The table below holds density and mean nearest-neighbour distance for 13 crystals that contain tellurium. All values were calculated with BEEF-vdW using VASP.

| crystal | structure | density (g/cm³) | mean nearest-neighbour distance (Å) |
|---|---|---|---|
| PbTe | CsCl type | 8.4 | 3.50 |
| MoTe2 | P6_3/mmc | 7.2 | 2.75 |
| TaMo2Te4Se2 | P3m1 | 7.3 | 2.70 |
| Cu2HgSnTe4 | Fmm2 | 6.2 | 2.70 |
| Cu2HgSnTe4 | Ama2 | 6.2 | 2.70 |
| ZrCdCu2Te4 | Aem2 | 5.5 | 2.67 |
| Cu2SnTe3 | Imm2 | 5.7 | 2.66 |
| Cu2GeTe3 | Imm2 | 5.7 | 2.62 |
| Cu4SiGeTe6 | Cm | 5.5 | 2.59 |
| MgZnTeSe | Cc | 4.3 | 2.59 |
| Cu2HgSnTeSeS2 | Cm | 5.8 | 2.47 |
| BeTe | zinc blende | 4.9 | 2.46 |
| Cu2HgSiTeSeS2 | Cm | 5.5 | 2.34 |

The highest density belongs to PbTe (8.4 g/cm³) and the lowest to MgZnTeSe (4.3 g/cm³). In most rows a higher density goes with a larger mean nearest-neighbour distance. Counterexample: density of Cu2HgSnTeSeS2 is higher than that of ZrCdCu2Te4 (5.8 g/cm³, 5.5 g/cm³), yet the mean nearest-neighbour distance of Cu2HgSnTeSeS2 is smaller (2.47 Å, 2.67 Å). Cu2HgSiTeSeS2 against MgZnTeSe is a further case. The density of Cu2HgSiTeSeS2 is higher (5.5 g/cm³ against 4.3 g/cm³), while its mean nearest-neighbour distance, at 2.34 Å, is smaller than the 2.59 Å found for MgZnTeSe.